We ran PET-OMAD-S calculations in UPET 0.3.1 on 10 crystals of three elements and collected their transverse speed of sound, Young's modulus and mean nearest-neighbour distance in the table below.

| crystal | structure | transverse speed of sound (km/s) | Young's modulus (GPa) | mean nearest-neighbour distance (Å) |
|---|---|---|---|---|
| YGa5N6 | P2/m | 3.77 | 254.91 | 2.10 |
| Ga3AlAs4 | R3m | 2.75 | 93.25 | 2.45 |
| CdSnSb2 | I-42d | 1.92 | 54.91 | 2.80 |
| Cd2TeSe | P-4m2 | 1.54 | 37.14 | 2.69 |
| Sc4Te3Se3 | C2 | 1.75 | 41.34 | 2.72 |
| Zn4BeTe5 | I-4m2 | 2.11 | 64.53 | 2.58 |
| ZrSn3O8 | R-3 | 3.66 | 246.80 | 2.07 |
| Hf3CN | R3m | 2.79 | 258.53 | 2.24 |
| Y2ZnSe4 | spinel | 2.08 | 58.50 | 2.58 |
| InPd2Bi | Pmn2_1 | 1.58 | 78.72 | 2.76 |

There is a rough trend in the table: a larger mean nearest-neighbour distance mostly comes with a lower transverse speed of sound. Take CdSnSb2 (mean nearest-neighbour distance 2.80 Å, transverse speed of sound 1.92 km/s) and Cd2TeSe (mean nearest-neighbour distance 2.69 Å, transverse speed of sound 1.54 km/s). The first has the larger mean nearest-neighbour distance, but its transverse speed of sound is higher, which goes against the trend. The mean nearest-neighbour distance ranges from 2.07 Å for ZrSn3O8 up to 2.80 Å for CdSnSb2.